Computed density, volume per atom and formation energy for crystals that contain indium

Calculations with PBEsol, carried out in VASP, provide the density, volume per atom and formation energy of the 12 crystals that contain indium listed in the table below. Unlike the other columns, the mean atomic mass is not calculated but is determined by the formula alone.

| crystal | structure | density (g/cm³) | volume per atom (Å³) | formation energy (eV/atom) | mean atomic mass (u) |
|---|---|---|---|---|---|
| Ga3In2N5 | R-3m | 7.9 | 10.674 | 0.0039 | 51 |
| GaIn5Sb6 | Cm | 5.7 | 33.613 | -0.0725 | 115 |
| In6Sb5P | Pm | 5.6 | 32.955 | -0.0738 | 111 |
| In8Sb7As | Fmm2 | 5.7 | 33.785 | -0.0852 | 115 |
| Ga4InSb4As | R3m | 5.6 | 28.573 | -0.1068 | 96 |
| Al2GaIn2Sb3As2 | Pm | 5.0 | 28.616 | -0.1500 | 87 |
| Ga5InAs2N4 | P3m1 | 6.1 | 15.074 | -0.2240 | 56 |
| In4Cu3AgS8 | C2 | 4.9 | 21.521 | -0.4538 | 63 |
| ZrInN2 | P4/nmm | 7.9 | 12.262 | -0.8381 | 59 |
| In2FeRuO6 | R3 | 7.1 | 11.327 | -1.2867 | 48 |
| VIn3O6 | R3 | 6.8 | 12.030 | -1.7758 | 49 |
| VInO4 | C2/m | 4.6 | 13.853 | -2.1002 | 38 |

Among these crystals, the volume per atom is largest for In8Sb7As (33.785 Å³) and smallest for Ga3In2N5 (10.674 Å³). As a general tendency, rather than a rule, the crystals with a higher mean atomic mass are also those with a larger volume per atom.

The tendency does not hold for Ga3In2N5 and VInO4. The mean atomic mass is 51 u for Ga3In2N5 and 38 u for VInO4, but the volume per atom of Ga3In2N5, 10.674 Å³, is smaller than the 13.853 Å³ of VInO4. Separating the 5 crystals that contain antimony from the remainder gives mean values of the volume per atom of 31.508 Å³ and 13.820 Å³, respectively. Some of the crystals considered here exist only on paper, and calculations of this kind cannot reveal which of them can be made.